Using VASP at the LDA level, we have calculated the formation energy, density of states near the Fermi level and band gap of 16 crystals that contain scandium, and the table below sets them side by side.

| crystal | structure | formation energy (eV/atom) | DOS within 0.2 eV of the Fermi level (states/eV per atom) | band gap (eV) |
|---|---|---|---|---|
| ScIn3C3 | P-6m2 | 0.988 | 0.64 | 0.00 |
| ScPd2Sn | Heusler | −0.927 | 0.48 | 0.00 |
| La2ScRuO6 | Fm-3m | −3.137 | 0.43 | 0.00 |
| Sc2VN3 | P-3m1 | −2.031 | 0.27 | 0.00 |
| Sc5P2N3 | R-3m | −1.879 | 0.26 | 0.00 |
| MgSc4Al2Cd | R-3m | −0.362 | 0.72 | 0.00 |
| RbScCuN2 | P-4m2 | −0.651 | 0.69 | 0.00 |
| ScTaV2Re2 | Imm2 | −0.280 | 0.47 | 0.00 |
| ScBN2 | R-3m | −0.635 | 0.02 | 0.00 |
| ScRuGe | P-62m | −0.845 | 0.30 | 0.00 |
| La2ScMo | Pmm2 | 0.473 | 1.40 | 0.00 |
| Sc2AsO | R-3m | −2.218 | 0.44 | 0.00 |
| ScTi6W | P-6m2 | 0.103 | 1.30 | 0.00 |
| LaSc3C | Pm-3m | −0.100 | 1.27 | 0.00 |
| ScTa2Fe | P4/mmm | 0.028 | 1.05 | 0.00 |
| CuScO2 | P4/mmm | −2.199 | 0.28 | 0.00 |

Of the crystals in the table, ScIn3C3 has the highest formation energy, 0.988 eV/atom, and La2ScRuO6 the lowest, −3.137 eV/atom. We can see a general tendency here: where the density of states near the Fermi level is higher, the formation energy is mostly higher as well. Sc2AsO is one case that doesn't fit. Its density of states near the Fermi level of 0.44 states/eV per atom is higher than the 0.02 states/eV per atom of ScBN2. Its formation energy of −2.218 eV/atom is lower than the −0.635 eV/atom of ScBN2. The crystals La2ScRuO6 and Sc5P2N3 also go against the tendency. With 0.43 states/eV per atom against 0.26 states/eV per atom, La2ScRuO6 has the higher density of states near the Fermi level of the two, but its formation energy (−3.137 eV/atom) is lower than the −1.879 eV/atom of Sc5P2N3. Splitting the table into the 3 crystals that contain oxygen and those that do not, we find mean values of the formation energy of −2.518 eV/atom and −0.471 eV/atom respectively. We should keep in mind that such calculations say nothing about whether every one of these crystals can be made. Some of them are known only on paper.